The table below collects the maximum zone-centre phonon frequency without LO shift, Debye temperature and density of states near the Fermi level of 8 crystals of two elements, all of which were calculated at the PW91 level with SIESTA.

| crystal | structure | max. phonon at Γ, no LO shift (cm⁻¹) | elastic Debye temperature (K) | DOS within 0.2 eV of the Fermi level (states/eV per atom) |
|---|---|---|---|---|
| NbC | rock salt | 519.24 | 764.66 | 0.38 |
| ZrN | rock salt | 479.97 | 663.31 | 0.33 |
| HfN | rock salt | 463.69 | 495.34 | 0.31 |
| AlIr | CsCl type | 293.92 | 369.30 | 0.26 |
| Cu3Pd | Cu3Au type | 240.16 | 324.19 | 0.35 |
| Cu3Pt | Cu3Au type | 228.07 | 287.25 | 0.42 |
| ZrCu | CsCl type | 163.53 | 264.10 | 1.39 |
| Ta2Cu | P4/mmm | 238.22 | 253.48 | 0.63 |

At one end of the range of Debye temperatures stands NbC with 764.66 K, at the other Ta2Cu with 253.48 K. In most of these crystals a higher Debye temperature is matched by a higher maximum zone-centre phonon frequency without LO shift, although this holds as a tendency rather than a rule. One pair that goes against it is Cu3Pt and Ta2Cu. Although Cu3Pt has the higher Debye temperature, 287.25 K compared with 253.48 K, its maximum zone-centre phonon frequency without LO shift of 228.07 cm⁻¹ is lower than the 238.22 cm⁻¹ of Ta2Cu. Averaged over the 4 crystals that contain copper, the Debye temperature is 282.25 K, while the other crystals average 573.15 K.